# Crystals of space group P4/mmm: calculated maximum zone-centre phonon frequency without LO shift, minimum optical phonon frequency and mean nearest-neighbour distance

We report the maximum zone-centre phonon frequency without LO shift, minimum optical phonon frequency and mean nearest-neighbour distance of 15 crystals of space group P4/mmm. All values were obtained from MACE-MPA-0 calculations performed with MACE.

```json
[
  {"crystal": "ZnCr2Ni3", "max. phonon at Γ, no LO shift (cm⁻¹)": 259.31, "min. optical phonon at Γ (cm⁻¹)": 59, "mean nearest-neighbour distance (Å)": 2.51},
  {"crystal": "LuYTi2O6", "max. phonon at Γ, no LO shift (cm⁻¹)": 701.25, "min. optical phonon at Γ (cm⁻¹)": -150, "mean nearest-neighbour distance (Å)": 2.09},
  {"crystal": "Fe5Co2Pd3", "max. phonon at Γ, no LO shift (cm⁻¹)": 229.23, "min. optical phonon at Γ (cm⁻¹)": 60, "mean nearest-neighbour distance (Å)": 2.56},
  {"crystal": "La2TiBiO6", "max. phonon at Γ, no LO shift (cm⁻¹)": 680.52, "min. optical phonon at Γ (cm⁻¹)": -256, "mean nearest-neighbour distance (Å)": 2.18},
  {"crystal": "ZrHfGe2O6", "max. phonon at Γ, no LO shift (cm⁻¹)": 795.24, "min. optical phonon at Γ (cm⁻¹)": -253, "mean nearest-neighbour distance (Å)": 2.20},
  {"crystal": "TaNbN2", "max. phonon at Γ, no LO shift (cm⁻¹)": 416.98, "min. optical phonon at Γ (cm⁻¹)": -209, "mean nearest-neighbour distance (Å)": 2.22},
  {"crystal": "Ti4Ni3Ir", "max. phonon at Γ, no LO shift (cm⁻¹)": 284.80, "min. optical phonon at Γ (cm⁻¹)": -78, "mean nearest-neighbour distance (Å)": 2.62},
  {"crystal": "Ba3Zr2SnO9", "max. phonon at Γ, no LO shift (cm⁻¹)": 701.63, "min. optical phonon at Γ (cm⁻¹)": 67, "mean nearest-neighbour distance (Å)": 2.28},
  {"crystal": "WSnO4", "max. phonon at Γ, no LO shift (cm⁻¹)": 621.25, "min. optical phonon at Γ (cm⁻¹)": -112, "mean nearest-neighbour distance (Å)": 2.18},
  {"crystal": "La2CdGeO6", "max. phonon at Γ, no LO shift (cm⁻¹)": 788.23, "min. optical phonon at Γ (cm⁻¹)": -205, "mean nearest-neighbour distance (Å)": 2.12},
  {"crystal": "BaZnCd2O4", "max. phonon at Γ, no LO shift (cm⁻¹)": 556.39, "min. optical phonon at Γ (cm⁻¹)": -174, "mean nearest-neighbour distance (Å)": 2.30},
  {"crystal": "SmTiSO2", "max. phonon at Γ, no LO shift (cm⁻¹)": 419.29, "min. optical phonon at Γ (cm⁻¹)": -193, "mean nearest-neighbour distance (Å)": 2.21},
  {"crystal": "Mg2SeS", "max. phonon at Γ, no LO shift (cm⁻¹)": 253.86, "min. optical phonon at Γ (cm⁻¹)": 89, "mean nearest-neighbour distance (Å)": 2.68},
  {"crystal": "BaSc2SnO6", "max. phonon at Γ, no LO shift (cm⁻¹)": 667.20, "min. optical phonon at Γ (cm⁻¹)": -182, "mean nearest-neighbour distance (Å)": 2.21},
  {"crystal": "TiPtSi2", "max. phonon at Γ, no LO shift (cm⁻¹)": 230.79, "min. optical phonon at Γ (cm⁻¹)": 74, "mean nearest-neighbour distance (Å)": 2.63}
]
```

The highest minimum optical phonon frequency in the table, 89 cm⁻¹, belongs to Mg2SeS, and the lowest, -256 cm⁻¹, to La2TiBiO6. A higher minimum optical phonon frequency is, for the most part, accompanied by a larger mean nearest-neighbour distance. A counterexample is given by LuYTi2O6 and TaNbN2. With a minimum optical phonon frequency of -150 cm⁻¹, LuYTi2O6 exceeds TaNbN2 (-209 cm⁻¹) in this respect, but its mean nearest-neighbour distance, 2.09 Å, is smaller than the 2.22 Å found for TaNbN2. Averaged over the 9 crystals that contain oxygen, the minimum optical phonon frequency is -162 cm⁻¹. The other crystals average -1 cm⁻¹. Imaginary phonon frequencies are listed in the table as negative values. A structure that exhibits them cannot be regarded as stable in its present form.